**Table of density and volume per atom for crystals that contain strontium**

This table contains 11 crystals that contain strontium. Their density and volume per atom were not taken from experiment but calculated with SevenNet-0 in SevenNet 0.13.0. Unlike the other columns, the mean atomic mass is determined by the composition alone and does not come from the calculations.

```
crystal,structure,mean atomic mass (u),density (g/cm³),volume per atom (Å³)
Sr2MgGe2O7,P-42_1m,38,4.1,15.33
BaSrTiNbO6,Pmmm,46,5.7,13.39
Sr2NbRuO6,I4/m,47,5.9,13.00
SrCu2N2,P2/m,49,5.7,14.26
Sr4Zr3HfO12,P4/m,50,5.8,14.27
Ba3SrNb2O9,P6_3/mmc,55,5.3,17.30
BaSrO2,P-6m2,64,5.4,19.64
Sr2CrHgS4,P4/mmm,70,4.2,27.51
SrNi2As2,I4/mmm,71,6.5,18.00
SrI2,fluorite,114,4.3,43.71
SrCaCu2Bi4,P4mm,136,8.2,27.62
```

A tendency is seen for the volume per atom to be larger where the mean atomic mass is higher. Against this tendency, the volume per atom of Sr2NbRuO6 (13.00 Å³) is smaller than that of Sr2MgGe2O7 (15.33 Å³), even though the mean atomic mass of Sr2NbRuO6 (47 u) is higher than that of Sr2MgGe2O7 (38 u). The 6 crystals that contain oxygen have a mean volume per atom of 15.49 Å³, the remaining ones a mean of 26.22 Å³.